# Calculated melting point, elastic constant C44 and Young's modulus of crystals of two elements

For 15 crystals of two elements, the melting point, elastic constant C44 and Young's modulus were calculated with r2SCAN. The calculations were run in VASP, and the results are collected in the table. Melting was simulated with a machine-learned potential, and the result corrected to r2SCAN.

| crystal | structure | melting point (K) | C44 (GPa) | Young's modulus (GPa) |
|---|---|---|---|---|
| MgRh | CsCl type | 1704 | 79 | 169 |
| RbAu | CsCl type | 655 | 11 | 23 |
| HgSe | wurtzite | 882 | 11 | 37 |
| MgTe | zinc blende | 1486 | 19 | 37 |
| CdF2 | fluorite | 1154 | 25 | 96 |
| KBr | CsCl type | 570 | 6 | 26 |
| Rb2Se | antifluorite | 950 | 6 | 18 |
| WSi2 | I4/mmm | 2282 | 219 | 480 |
| CsI | rock salt | 749 | 2 | 11 |
| KF | rock salt | 1046 | 12 | 47 |
| MgSe | zinc blende | 1579 | 26 | 48 |
| HfIr3 | Cu3Au type | 2586 | 224 | 429 |
| InP | zinc blende | 1346 | 47 | 89 |
| Mg2Pb | antifluorite | 879 | 33 | 72 |
| CdTe | zinc blende | 1275 | 20 | 38 |

The melting point of HfIr3, 2586 K, is the highest value in the table. At the other end, 570 K is obtained for KBr. In general, the elastic constant C44 is higher where the melting point is higher. This does not hold for every pair. MgTe has a higher melting point than Mg2Pb (1486 K against 879 K), but a lower elastic constant C44 (19 GPa against 33 GPa).